# Table of formation energy, Poisson's ratio and transverse speed of sound for crystals of space group Pm-3m

The table below lists the formation energy, Poisson's ratio and transverse speed of sound of 8 crystals of space group Pm-3m, all calculated with SevenNet-0 in SevenNet 0.13.0.

| crystal | formation energy (eV/atom) | Poisson's ratio | transverse speed of sound (km/s) |
|---|---|---|---|
| Sn4As3P | -0.0566 | 0.2512 | 2.1 |
| Ta3VC4 | -0.5354 | 0.3373 | 3.2 |
| Pb4SeS3 | -0.5439 | 0.3016 | 1.7 |
| TaNb3C4 | -0.5579 | 0.3051 | 3.8 |
| Mg3ZnSe4 | -1.0144 | 0.2928 | 2.7 |
| Mg3ZnS4 | -1.1851 | 0.2850 | 3.4 |
| Zr3HfN4 | -1.7261 | 0.3325 | 3.4 |
| Mg3ZnO4 | -2.3857 | 0.2690 | 4.4 |

In most cases, a higher formation energy goes together with a lower transverse speed of sound. Compared with Mg3ZnS4, TaNb3C4 has a higher formation energy (-0.5579 eV/atom vs. -1.1851 eV/atom) and still a higher transverse speed of sound (3.8 km/s vs. 3.4 km/s), contrary to the trend. Despite nearly equal formation energy (-0.5354 eV/atom for Ta3VC4, -0.5439 eV/atom for Pb4SeS3), these two crystals differ clearly in transverse speed of sound (3.2 km/s and 1.7 km/s).